Computed minimum direct gap, formation energy and mean nearest-neighbour distance of crystals of space group R-3m

For 9 crystals of space group R-3m, the minimum direct gap, formation energy and mean nearest-neighbour distance were computed at the PBE level with Quantum ESPRESSO 7.5. The values are given in the table.

```
crystal   minimum direct gap (eV)  formation energy (eV/atom)  mean nearest-neighbour distance (Å)
Al2O3                       2.790                       -2.40                               1.6891
Li7AgO4                     2.638                       -1.42                               1.8299
Li7Ag2N3                    1.185                       -0.25                               2.0580
KYF4                        7.182                       -3.71                               2.3174
KBiO2                       1.731                       -1.29                               2.5422
SrPbF4                      5.011                       -3.16                               2.5457
NaLiCl2                     5.423                       -1.83                               2.6776
ZnPbS2                      0.912                       -0.47                               2.7011
NaYS2                       3.101                       -1.88                               2.7993
```

Across the table, the formation energy mostly decreased where the minimum direct gap increased. One deviation concerned NaLiCl2 and Al2O3. Although NaLiCl2 had the larger minimum direct gap, with 5.423 eV against 2.790 eV, its formation energy (-1.83 eV/atom) was higher than that of Al2O3 (-2.40 eV/atom). The minimum direct gap ranged from 0.912 eV for ZnPbS2 to 7.182 eV for KYF4.